# Computed change in volume per atom and distance to the site's neighbours for a set of point defects in crystals that contain sulfur

This table contains 9 point defects in crystals that contain sulfur. For each, the change in volume per atom and distance to the site's neighbours were calculated with PET-OMat-S in UPET.

| crystal | crystal structure | defect | change in volume (%) | mean distance to neighbours (Å) |
|---|---|---|---|---|
| CsLaS2 | R-3m | Cd-doped, cell of 28 atoms | -1.66 | 2.903 |
| ZnS | zinc blende | 12.5% Cu | -1.35 | 2.312 |
| Pb3TeSeS | P3m1 | Ga-doped, cell of 24 atoms | -1.20 | 2.911 |
| Mg3TeS2 | P3m1 | Zn-doped, cell of 24 atoms | -1.11 | 2.561 |
| ZrSiS | P4/nmm | 12.5% Ga | 0.51 | 2.691 |
| Cr2CdS4 | spinel | 25% Pt | 0.55 | 2.438 |
| Pb4Se3S | R-3m | Sb-doped, cell of 32 atoms | 0.69 | 3.117 |
| Y2Nb2SeSN4 | P-6m2 | 25% C | 1.37 | 2.151 |
| Cd2SeS | P4/mmm | 25% As | 1.46 | 2.848 |

In this set, the change in volume per atom does not follow the distance to the site's neighbours in any clear way. The change in volume per atom ranges from -1.66 % for Cd-doped CsLaS2 to 1.46 % for Cd2SeS with 25% As.